FLEUR MaX-R8.1 was used with PBEsol to calculate minimum direct gap and effective hole mass. The calculations cover 9 crystals that contain magnesium. The table below gives the results. The structures used here come from a prior relaxation with PBE.

| crystal | structure | minimum direct gap (eV) | hole mass (mₑ) |
|---|---|---|---|
| SrMg2Bi2 | P-3m1 | 0.36 | 0.074 |
| MgPb2Se2S | P-3m1 | 0.55 | 0.178 |
| MgHgS2 | P3m1 | 0.66 | 0.295 |
| SrMg2As2 | P-3m1 | 1.38 | 0.237 |
| SrMg2P2 | P-3m1 | 2.07 | 0.332 |
| Mg4CdO5 | Immm | 2.60 | 1.776 |
| Mg4ZrN4 | P-43m | 2.73 | 1.238 |
| Mg2ZnO3 | P-3m1 | 2.93 | 1.045 |
| MgH2 | Pbcn | 3.54 | 1.074 |

The effective hole mass and the minimum direct gap mostly rise together. Where the effective hole mass is larger, the minimum direct gap is usually larger too. Mg4CdO5 and Mg2ZnO3 are an example of an exception. Although the effective hole mass of Mg4CdO5 is larger, at 1.776 mₑ against 1.045 mₑ, its minimum direct gap is smaller, at 2.60 eV against 2.93 eV.